Crystals that contain magnesium: mean nearest-neighbour distance, effective electron mass and effective hole mass

This table covers 14 crystals that contain magnesium. Listed are mean nearest-neighbour distance, effective electron mass and effective hole mass, calculated at the r2SCAN+rVV10 level with the unnamed code.

| crystal | mean nearest-neighbour distance (Å) | electron mass (mₑ) | hole mass (mₑ) |
|---|---|---|---|
| Mg2Zn2Cd2Se5S (P3m1) | 2.5074 | 0.2 | 0.475 |
| MgZnCd2S2O2 (Amm2) | 2.1136 | 0.2 | 0.515 |
| MgSnO2 (P4mm) | 2.0364 | 0.5 | 1.606 |
| MgZn3Cd2Se3S3 (P31m) | 2.4365 | 0.2 | 0.437 |
| Mg2CdHg2Te5 (C222_1) | 2.7990 | 0.1 | 0.227 |
| Mg5CdPb6O12 (I4mm) | 2.1362 | 0.4 | 1.360 |
| Mg2Cd4Se5S (P3m1) | 2.5828 | 0.2 | 0.420 |
| MgSiO3 (R3c) | 1.8015 | 0.4 | 1.775 |
| Mg2ZnCd3Se5S (P3m1) | 2.5442 | 0.2 | 0.433 |
| Mg2AlAgS4 (I-42m) | 2.3387 | 0.3 | 1.726 |
| MgGe3Sn2O6 (Pmm2) | 2.0381 | 0.5 | 0.769 |
| MgHfGe2O5 (P3m1) | 2.0106 | 0.7 | 4.286 |
| MgCd2Pb3O6 (Imm2) | 2.1804 | 0.4 | 1.052 |
| MgSc2Se4 (R-3m) | 2.5431 | 2.2 | 1.155 |

Effective hole mass and mean nearest-neighbour distance tend to move in opposite directions: where effective hole mass is larger, mean nearest-neighbour distance is usually smaller. An exception: Mg2AlAgS4 has an effective hole mass of 1.726 mₑ against 0.769 mₑ for MgGe3Sn2O6, so the larger value, but a mean nearest-neighbour distance of 2.3387 Å against 2.0381 Å, which is larger.